This section reports calculated transverse speed of sound, maximum zone-centre phonon frequency without LO shift and elastic constant C12 for 15 crystals of space group P4/mmm. All values come from PET-OMat-S calculations carried out in UPET 0.3.1.

| crystal | transverse speed of sound (km/s) | max. phonon at Γ, no LO shift (cm⁻¹) | C12 (GPa) |
|---|---|---|---|
| RbSr3AsSe2 | 2.0 | 177.99 | 5 |
| Co5Ni2Pt3 | 2.8 | 250.74 | 7 |
| Fe3Ni2Pt | 2.9 | 265.71 | 40 |
| K2NbSbO6 | 4.7 | 739.64 | 58 |
| Mn2CdNi | 2.3 | 213.21 | 59 |
| Mn6Ni2CN | 2.5 | 692.35 | 60 |
| Sc3AlCu2 | 3.0 | 277.21 | 63 |
| Ti5Al4Cu | 3.6 | 297.60 | 73 |
| NbAlCo2 | 3.3 | 335.01 | 130 |
| ScTiN2 | 5.8 | 580.99 | 133 |
| Al4CuRh5 | 3.4 | 384.41 | 137 |
| FeCoNi6 | 3.2 | 275.18 | 137 |
| Mn2CoNi | 3.1 | 264.40 | 148 |
| TaMo2 | 2.6 | 249.43 | 155 |
| HfTi3Nb2N6 | 4.1 | 618.04 | 233 |

The transverse speed of sound ranges from 2.0 km/s for RbSr3AsSe2 up to 5.8 km/s for ScTiN2. There is a general tendency for the maximum zone-centre phonon frequency without LO shift to be higher where the transverse speed of sound is higher, although the pattern is not strict. An exception is FeCoNi6 compared with Mn6Ni2CN: although the transverse speed of sound of FeCoNi6 is higher (3.2 km/s against 2.5 km/s), its maximum zone-centre phonon frequency without LO shift is lower (275.18 cm⁻¹ against 692.35 cm⁻¹). If the table is divided according to whether the crystals contain titanium, the 3 that do have a mean transverse speed of sound of 4.5 km/s and the rest 3.0 km/s.